The table lists the Fermi velocities of 12 crystals of space group R3m, which we calculate with revPBE in SIESTA 5.4.2. Before these calculations, we relax the crystal structures with PBE. We compute the mean atomic mass from the formula rather than from the simulations.

| crystal | mean Fermi velocity (×10⁵ m/s) | mean atomic mass (u) |
|---|---|---|
| HfMoCN | 5.066 | 75.1 |
| MgIrP2 | 5.045 | 69.6 |
| TaNbSiC | 5.000 | 78.5 |
| MgRhP2 | 4.818 | 47.3 |
| ZrMoCN | 4.806 | 53.3 |
| TiTaSiC | 4.377 | 67.2 |
| HfTaSiC | 4.299 | 99.9 |
| ZrTaSiC | 4.108 | 78.1 |
| CrMoCN | 3.378 | 43.5 |
| MgRuP2 | 3.353 | 46.8 |
| MgOsP2 | 3.150 | 69.1 |
| CoPtSeO | 2.994 | 87.2 |

The mean atomic mass does not follow the Fermi velocity in any clear way across these crystals. Close values of the Fermi velocity (4.377 ×10⁵ m/s for TiTaSiC, 4.299 ×10⁵ m/s for HfTaSiC) do not bring close values of the mean atomic mass, which are 67.2 u and 99.9 u.